For 11 crystals of space group R-3m that contain phosphorus I ran PET-MAD-S 1.6 calculations in UPET 0.3.1. The table shows the resulting density, shear modulus and elastic constant C13. The average atomic mass is fixed by the formula, so it doesn't depend on the calculations.

| crystal | density (g/cm³) | shear modulus (GPa) | C13 (GPa) | mean atomic mass (u) |
|---|---|---|---|---|
| Ta2Nb3P5 | 8.04 | 56.4 | 124.67 | 80 |
| Zr2Hf2PC3 | 8.93 | 136.7 | 109.63 | 76 |
| LiNbP2 | 3.94 | 33.1 | 54.78 | 40 |
| Zn6AsP3 | 5.04 | 38.7 | 42.48 | 56 |
| Pb6As3P | 7.49 | 4.3 | 36.94 | 150 |
| CaP2C | 1.77 | 6.1 | 32.71 | 29 |
| Ca6As3P | 2.59 | 19.6 | 28.48 | 50 |
| Rb4ZnP2 | 2.91 | 6.7 | 8.94 | 67 |
| Cs2Rb2PCl | 3.04 | 5.8 | 7.45 | 84 |
| Li4CdP2 | 2.50 | 23.6 | 6.99 | 29 |
| Cs2Rb2PBr | 3.09 | 3.8 | 6.19 | 91 |

- Of all the entries, Ta2Nb3P5 comes out with the highest elastic constant C13 (124.67 GPa), while the lowest elastic constant C13 belongs to Cs2Rb2PBr (6.19 GPa).
- Crystals with a higher elastic constant C13 mostly have a higher shear modulus as well, though not in every case.
- It doesn't hold for every pair. For Pb6As3P I get an elastic constant C13 of 36.94 GPa and a shear modulus of 4.3 GPa, for Li4CdP2 an elastic constant C13 of 6.99 GPa and a shear modulus of 23.6 GPa, so Pb6As3P has the higher elastic constant C13 but its shear modulus is lower.
- The 3 crystals that contain rubidium have a mean elastic constant C13 of 7.53 GPa, the others one of 54.59 GPa.